For 11 films that contain phosphorus, the surface energy and mean nearest-neighbour distance were calculated with PET-OMat-S+D3(BJ) in UPET 0.3.1 and collected in the table below.

<table>
<tr><th>crystal</th><th>crystal structure</th><th>film</th><th>surface energy (J/m²)</th><th>mean nearest-neighbour distance (Å)</th></tr>
<tr><td>Ga2AsP(001)</td><td>C2/m</td><td>20.0 Å</td><td>1.00</td><td>2.3849</td></tr>
<tr><td>GaInP2(100)</td><td>Pmn2_1</td><td>4.0 Å</td><td>0.74</td><td>2.3686</td></tr>
<tr><td>Al5Sb2P3(100)</td><td>I-4m2</td><td>8.1 Å</td><td>0.88</td><td>2.4114</td></tr>
<tr><td>Ga2In3P5(100)</td><td>C2</td><td>13.5 Å</td><td>1.20</td><td>2.4316</td></tr>
<tr><td>AlInAsP(010)</td><td>Pm</td><td>14.3 Å</td><td>0.82</td><td>2.4344</td></tr>
<tr><td>Ga3AsP2(11-20)</td><td>P3m1</td><td>3.9 Å</td><td>0.77</td><td>2.3334</td></tr>
<tr><td>AlGaPN(11-20)</td><td>P3m1</td><td>5.3 Å</td><td>0.93</td><td>1.9764</td></tr>
<tr><td>In2SbP(11-20)</td><td>P3m1</td><td>6.7 Å</td><td>0.54</td><td>2.6246</td></tr>
<tr><td>Ga6As5P(010)</td><td>Cm</td><td>17.9 Å</td><td>0.81</td><td>2.4159</td></tr>
<tr><td>AlB2AsP2(010)</td><td>Imm2</td><td>3.4 Å</td><td>0.95</td><td>1.9843</td></tr>
<tr><td>Al6SbAs3P2(010)</td><td>Cm</td><td>18.2 Å</td><td>0.89</td><td>2.4056</td></tr>
</table>

Across these crystals, the surface energy and the mean nearest-neighbour distance varied without any clear relation to each other. At the two ends of the range of surface energy stood Ga2In3P5(100) with 1.20 J/m² and In2SbP(11-20) with 0.54 J/m².